### Band gaps for crystals of space group I-4m2

The table below lists the band gaps of 9 crystals of space group I-4m2, calculated at the HSE06@PBE level with GPAW 26.7.0. Structural relaxation was carried out separately, with PBE, prior to these calculations. The mean atomic mass is derived from the formula, not from the calculations.

```
crystal   band gap (eV)  mean atomic mass (u)
RbGaF4             7.62                 38.53
Y2AsPO8            6.05                 34.31
ZrHfO4             5.99                 55.62
Mg3Se2S            3.61                 43.82
MgCd2S3            2.57                 57.55
Y2GeS4             1.89                 54.10
MgCd2Se3           1.88                 81.01
MgCd2Te3           1.79                105.32
ZnCdTeSe           0.98                 96.09
```

There is a general tendency for the mean atomic mass to be lower where the band gap is larger. Compare RbGaF4 with Y2AsPO8: band gap 7.62 eV against 6.05 eV, mean atomic mass 38.53 u against 34.31 u. Here the larger band gap comes with a higher mean atomic mass, contrary to the tendency. RbGaF4 shows the largest band gap in the table, at 7.62 eV, whilst ZnCdTeSe shows the smallest, at 0.98 eV. The band gap decreases steadily down the group: MgCd2S3 2.57 eV, MgCd2Se3 1.88 eV, MgCd2Te3 1.79 eV.